## Calculated maximum atomic spin moment and distance to the site's neighbours for indium-doped crystals

The table below lists the maximum atomic spin moment and distance to the site's neighbours of 6 indium-doped crystals, all calculated with rev-vdW-DF2 in VASP.

```
crystal    crystal structure                                                               defect  max. spin moment of an atom (μB)  mean distance to neighbours (Å)
PbO                   P4/nmm                                           In-doped, cell of 32 atoms                              0.23                            2.212
VWTe2S2                P-6m2                                           In-doped, cell of 24 atoms                              1.06                            2.625
FeTe                    Cmme  In-doped, −2.4% biaxial strain in the (001) plane, cell of 32 atoms                              2.05                            2.702
SnCl2                   Pnma                                           In-doped, cell of 24 atoms                              0.38                            2.916
FeI2               CdI2 type                                           In-doped, cell of 24 atoms                              3.34                            2.940
TiMoTe2S2              P-6m2                                           In-doped, cell of 24 atoms                              0.18                            2.976
```

The maximum atomic spin moment is largest for In-doped FeI2 and smallest for In-doped TiMoTe2S2, with values of 3.34 μB and 0.18 μB respectively. Within this table, knowing the maximum atomic spin moment of a crystal gives little indication of its distance to the site's neighbours.